For 12 crystals that contain titanium, Debye temperature, density and longitudinal speed of sound were calculated with SevenNet-0, using SevenNet 0.13.0. The results are collected below. Mean atomic mass follows from the formula alone and is not a result of the calculations.

| crystal | elastic Debye temperature (K) | mean atomic mass (u) | density (g/cm³) | longitudinal speed of sound (km/s) |
|---|---|---|---|---|
| TiAu3Pt5 (Imm2) | 172.7 | 179 | 18.3 | 3.68 |
| TiReGe (P-62m) | 246.9 | 102 | 11.3 | 4.66 |
| TiTaSiC (R3m) | 409.6 | 67 | 8.3 | 5.79 |
| HfTiN2 (Cm) | 507.3 | 64 | 9.8 | 6.64 |
| TiTa2Al9 (C2/m) | 287.5 | 54 | 5.7 | 5.25 |
| Hf2TiVO8 (Cm) | 397.4 | 49 | 6.0 | 6.02 |
| ZrTiMoN3 (I4mm) | 470.8 | 46 | 7.1 | 6.79 |
| TiNb2CN2 (P-6m2) | 643.9 | 46 | 6.9 | 8.17 |
| MgHfTiO5 (Amm2) | 473.3 | 41 | 5.4 | 6.47 |
| Y2TiNiO6 (P2_1/c) | 517.1 | 38 | 5.5 | 6.65 |
| Ti5Cr2N7 (C2/m) | 615.8 | 32 | 5.6 | 7.91 |
| TiVO4 (Cmcm) | 407.4 | 27 | 3.6 | 5.71 |

Most crystals with a higher longitudinal speed of sound also have a higher Debye temperature, with some exceptions. Compare ZrTiMoN3 and HfTiN2. With 6.79 km/s, the longitudinal speed of sound of ZrTiMoN3 is higher than the 6.64 km/s of HfTiN2, yet its Debye temperature, 470.8 K, is lower than 507.3 K.

The mean Debye temperature is 559.5 K among the 4 crystals that contain nitrogen and 364.0 K among the others. At 643.9 K, the Debye temperature of TiNb2CN2 is the highest in the table. At 172.7 K, that of TiAu3Pt5 is the lowest.